# Table of distance to the site's neighbours and density of states near the Fermi level for point defects in crystals that contain silicon

Calculations with PBE in VASP 6.6.1 provide the distance to the site's neighbours and density of states near the Fermi level of 14 point defects in crystals that contain silicon, which are given in the table below.

```
crystal,crystal structure,defect,mean distance to neighbours (Å),DOS within 0.4 eV of the Fermi level (states/eV per atom)
TiPdSi2,P2_1/m,25% Sn,2.9044,0.546
HfIrSi2,Pmn2_1,"As-doped, cell of 32 atoms",2.7180,0.405
NbSi2,P6_422,"Ta-doped, cell of 27 atoms",2.7174,0.325
CoPtSi2,Pmc2_1,25% In,2.6830,0.494
NiIrSi2,Pmm2,16.7% Sn,2.6531,0.350
CoNiSi4,R-3m,"As-doped, cell of 24 atoms",2.5889,0.228
CoPtSi4,R-3m,25% Ga,2.5697,0.283
NiSi2,fluorite,12.5% Zn,2.4760,0.318
CoNi3Si8,Pmmm,"Cu-doped, cell of 24 atoms",2.4050,0.257
Si4GeC3,Cm,8.33% As,2.3967,0.098
Si3C,P3m1,"P-doped, cell of 32 atoms",2.3289,0.172
WSiC2,R3m,12.5% P,2.1853,0.447
Ca2Si3C,R32,"B-doped, cell of 24 atoms",2.0890,0.255
MoSi7C8,R3m,12.5% N,1.9093,0.196
```

As the density of states near the Fermi level increases, the distance to the site's neighbours mostly increases too. Not every pair follows this pattern. For WSiC2 with 12.5% P the density of states near the Fermi level is 0.447 states/eV per atom and for As-doped CoNiSi4 it is 0.228 states/eV per atom, so WSiC2 with 12.5% P has the higher density of states near the Fermi level, yet the distance to the site's neighbours of WSiC2 with 12.5% P, 2.1853 Å, is smaller than the 2.5889 Å of As-doped CoNiSi4. The tendency is also not followed by B-doped Ca2Si3C and Si4GeC3 with 8.33% As. In this pair it is B-doped Ca2Si3C that has the higher density of states near the Fermi level, at 0.255 states/eV per atom compared with 0.098 states/eV per atom for Si4GeC3 with 8.33% As. Its distance to the site's neighbours, however, is smaller, amounting to 2.0890 Å as against 2.3967 Å. A mean density of states near the Fermi level of 0.234 states/eV per atom is found for the 5 crystals that contain carbon, compared with 0.356 states/eV per atom for the rest.